We report the work function and surface energy of 15 films that contain indium. All values were computed with PBE in Quantum ESPRESSO 7.5.

| crystal | crystal structure | film | work function (eV) | surface energy (J/m²) |
|---|---|---|---|---|
| NaIn(001) | Fd-3m | 3.7 Å | 2.825 | 0.3 |
| Sc5InN6(100) | C2/m | 4.8 Å | 3.399 | 2.9 |
| AlIn2SbP2(100) | I4mm | 3.7 Å | 3.673 | 0.3 |
| YScInN3(100) | Imm2 | 8.4 Å | 3.799 | 2.1 |
| Sc3InN4(11-20) | R-3m | 4.9 Å | 3.975 | 2.5 |
| In3Ni2(0001) | P-3m1 | 10.7 Å | 4.125 | 1.0 |
| Al4In(110) | I4/mmm | 8.5 Å | 4.130 | 0.7 |
| Al5In2(11-20) | R-3m | 4.6 Å | 4.135 | 0.6 |
| InAu2SnSb2(11-20) | R3m | 4.8 Å | 4.245 | 0.3 |
| In2TeSe(110) | P4/mmm | 15.3 Å | 4.319 | 0.2 |
| InBBiAs(11-20) | R3m | 6.2 Å | 4.557 | 0.4 |
| GaIn2Sb2As(010) | Imm2 | 6.7 Å | 4.579 | 0.4 |
| InAlN2(010) | Pmn2_1 | 5.9 Å | 4.906 | 3.1 |
| Sc3In2N5(100) | C2/m | 9.3 Å | 5.076 | 2.1 |
| InAgO2(10-10) | R-3m | 3.9 Å | 5.671 | 1.2 |

InAgO2(10-10) has the largest work function in the table, at 5.671 eV. NaIn(001) has the smallest, at 2.825 eV. Knowing the surface energy of a crystal here does not indicate its work function in any clear way.